## Calculated density and volume per atom of crystals of four elements

For 9 crystals of four elements, the table gives the density and volume per atom as calculated with PW91+U. The calculations were run in VASP 6.6.1.

```
crystal     structure  density (g/cm³)  volume per atom (Å³)
ZnHgTeSe         P3m1             6.58                 29.83
SrZnSn2O6          R3             6.16                 13.11
LaTiSeO2       P4/mmm             5.86                 16.89
Cu2ZnSnSe4        I-4             5.45                 23.90
LaTiSO2        P4/mmm             5.32                 15.66
MgCdSeS          Pmm2             3.91                 26.29
CaZnPI            R3m             3.84                 28.45
MgZnSeS          Pmm2             3.61                 23.07
MgMnSeS          Pmm2             3.15                 25.09
```

Of the crystals in the table, ZnHgTeSe has the highest density, at 6.58 g/cm³, and MgMnSeS has the lowest, at 3.15 g/cm³. The values in the table do not show any clear tendency linking the volume per atom with the density. The relation used here is that density equals the mean atomic mass divided by the volume per atom. When mass is given in u and volume in Å³, a factor of 1.6605 converts this to g/cm³. Among the crystals, 3 contain magnesium. Their mean density is 3.56 g/cm³, compared with 5.54 g/cm³ for the remaining ones.